Below you will find 10 crystals that contain antimony, each with its band gap, volume per atom and density as calculated in VASP with LAK.

| crystal | band gap (eV) | volume per atom (Å³) | density (g/cm³) |
|---|---|---|---|
| Ba2AgSbO6 (I4/m) | 0.903 | 15.1 | 6.6 |
| Ga4SbAs2P (Pm) | 0.335 | 24.8 | 4.9 |
| GaAlSb2 (P-4m2) | 0.788 | 30.7 | 4.6 |
| AlSbP2Cl2 (P2/m) | 0.000 | 23.2 | 3.4 |
| Y3Sc3FeSb2 (Amm2) | 0.000 | 25.3 | 5.1 |
| V3Sb (Pm-3n) | 0.000 | 15.3 | 7.4 |
| YSb (zinc blende) | 1.856 | 43.8 | 4.0 |
| Al6SbAs3N2 (P3m1) | 0.000 | 19.7 | 3.8 |
| Al2SbAs (R3m) | 1.012 | 27.1 | 3.8 |
| In2SbAs (P-4m2) | 0.000 | 33.7 | 5.2 |

In this table the density and the volume per atom show no clear relation to each other. The density follows directly from two numbers: the mean atomic mass and the volume per atom. Divide the first by the second, using u and Å³, and multiply by 1.6605 for g/cm³.